The elastic constant C44, Poisson's ratio and shear modulus of crystals of space group P4/mmm

MACE 0.3.16 was used to compute the elastic constant C44, Poisson's ratio and shear modulus of 10 crystals of space group P4/mmm with MACE-MPA-0. The table collects the results.

```
crystal	C44 (GPa)	Poisson's ratio	shear modulus (GPa)
Co2PdIrSi8	56.88	0.3918	37.6
Co4Ni5Mo3	110.50	0.3070	90.0
BaCaRu2O6	50.47	0.3673	48.9
LiSn2BiO6	51.39	0.3052	67.1
La2ScGaO6	85.31	0.2742	90.7
CaRhSO2	17.91	0.3174	34.8
SrPdO2	34.78	0.2863	47.8
HfSnPb2O6	70.69	0.2855	79.3
TiTaPb2O6	65.07	0.3064	70.3
Sr3Zr2RuO9	63.72	0.2821	78.5
```

The shear modulus ranges from 34.8 GPa for CaRhSO2 up to 90.7 GPa for La2ScGaO6. Crystals with a higher shear modulus mostly have a higher elastic constant C44 as well. The rule is not strict, though. The tendency does not hold for BaCaRu2O6 and Co2PdIrSi8. With 48.9 GPa against 37.6 GPa, BaCaRu2O6 has the higher shear modulus, but with 50.47 GPa against 56.88 GPa, its elastic constant C44 is lower.